Table of density of states near the Fermi level, band gap and volume per atom for crystals that contain potassium

PBEsol calculations in VASP 6.6.1 gave the density of states near the Fermi level, band gap and volume per atom listed here for 7 crystals that contain potassium. With PBEsol, calculated band gaps usually come out smaller than the measured values.

| crystal | DOS within 0.2 eV of the Fermi level (states/eV per atom) | band gap (eV) | volume per atom (Å³) |
|---|---|---|---|
| K3Bi2 (C2/c) | 0.748 | 0.0 | 40.3 |
| KNa3Al2In2 (P-4m2) | 0.198 | 0.0 | 24.0 |
| KTiSeO (Pmm2) | 0.527 | 0.0 | 23.2 |
| KSrFe4As4 (C2/m) | 0.771 | 0.0 | 18.0 |
| RbKCu2F6 (Fm-3m) | 0.328 | 0.0 | 13.1 |
| KScIrO4 (I4mm) | 0.656 | 0.0 | 12.4 |
| KGdRu2O6 (P4/mmm) | 0.660 | 0.0 | 11.7 |

The largest volume per atom was found for K3Bi2, at 40.3 Å³. The smallest volume per atom was that of KGdRu2O6, at 11.7 Å³. No clear relation between volume per atom and density of states near the Fermi level was found in this table.